### Change in volume per atom, density of states near the Fermi level and substitution energy computed for a set of zirconium-doped crystals

This table collects calculated change in volume per atom, density of states near the Fermi level and substitution energy for 10 zirconium-doped crystals, obtained with PBEsol in VASP.

\begin{tabular}{lrrrrr}
\hline
crystal & crystal structure & defect & change in volume (\%) & DOS within 0.4 eV of the Fermi level (states/eV per atom) & substitution energy (eV) \\
\hline
HfTaNb2C4 & P4/mmm & Zr-doped, cell of 32 atoms & 0.93 & 0.308 & -0.6 \\
NbC & rock salt & Zr-doped, cell of 32 atoms & 0.88 & 0.357 & -0.5 \\
Hf3TiN4 & Pm-3m & Zr-doped, cell of 32 atoms & 1.14 & 0.333 & -0.2 \\
CaHfAs2 & R-3m & Zr-doped, −0.5\% biaxial strain in the (0001) plane, cell of 28 atoms & 0.11 & 0.183 & -0.2 \\
TiAl3 & I4/mmm & Zr-doped, cell of 36 atoms & 1.28 & 0.434 & -0.1 \\
NbAl3 & I4/mmm & Zr-doped, cell of 36 atoms & 1.10 & 0.191 & -0.1 \\
Ti3PtSi4 & Pm & Zr-doped, cell of 32 atoms & 1.38 & 0.601 & 0.0 \\
NbSi2 & P6\_422 & Zr-doped, cell of 27 atoms & 1.31 & 0.305 & 0.1 \\
ScMnO3 & P6\_3cm & Zr-doped, cell of 30 atoms & 1.21 & 0.220 & 0.3 \\
TiSi2 & Fddd & Zr-doped, cell of 36 atoms & 1.58 & 0.358 & 0.3 \\
\hline
\end{tabular}

The values of change in volume per atom span from 1.58 % for Zr-doped TiSi2 down to 0.11 % for Zr-doped CaHfAs2. Most crystals with a larger change in volume per atom also show a higher substitution energy. Zr-doped Ti3PtSi4 has a larger change in volume per atom than Zr-doped ScMnO3, 1.38 % against 1.21 %. Its substitution energy is nevertheless lower, 0.0 eV against 0.3 eV. Crystals that contain hafnium, 3 in number, have a mean change in volume per atom of 0.73 %, while the rest average 1.25 %.